In this exercise we work with 12 crystals that contain antimony, whose maximum zone-centre phonon frequency without LO shift, density, minimum optical phonon frequency and mean nearest-neighbour distance were computed at the LDA level in SIESTA.

| crystal | structure | max. phonon at Γ, no LO shift (cm⁻¹) | density (g/cm³) | min. optical phonon at Γ (cm⁻¹) | mean nearest-neighbour distance (Å) |
|---|---|---|---|---|---|
| AlGa2Sb3 | I-4m2 | 336 | 5.19 | 53.58 | 2.6380 |
| CdAgSb | half-Heusler | 157 | 8.40 | 110.51 | 2.8008 |
| ScNiSb | half-Heusler | 251 | 6.98 | 216.45 | 2.5918 |
| SbAsP2 | P1 | 331 | 4.99 | 88.11 | 2.4373 |
| Mg3Sb2 | P-3m1 | 251 | 4.13 | 76.05 | 2.8607 |
| Al2Ga2SbN3 | Cm | 869 | 4.55 | 63.05 | 1.9760 |
| GaBSbP | P3m1 | 686 | 5.16 | 76.88 | 2.1433 |
| In3SbAs2 | I-4m2 | 212 | 5.71 | 41.59 | 2.6678 |
| AlBSb2 | P3m1 | 555 | 5.06 | 50.60 | 2.3803 |
| Al2SbP | R3m | 423 | 3.54 | 70.69 | 2.4385 |
| MgPtSb | half-Heusler | 237 | 9.20 | 139.20 | 2.7140 |
| NbCoSb | half-Heusler | 238 | 8.93 | 203.43 | 2.5471 |

Density and maximum zone-centre phonon frequency without LO shift tend to move in opposite directions here, a higher density mostly coming with a lower maximum zone-centre phonon frequency without LO shift. Against the tendency, GaBSbP combines a higher density than Mg3Sb2 (5.16 g/cm³ against 4.13 g/cm³) with a maximum zone-centre phonon frequency without LO shift that is higher (686 cm⁻¹ against 251 cm⁻¹). Al2Ga2SbN3 and Al2SbP do not follow the tendency either. Here Al2Ga2SbN3 has the higher density, at 4.55 g/cm³ against 3.54 g/cm³ for Al2SbP, while its maximum zone-centre phonon frequency without LO shift is higher, with 869 cm⁻¹ against 423 cm⁻¹.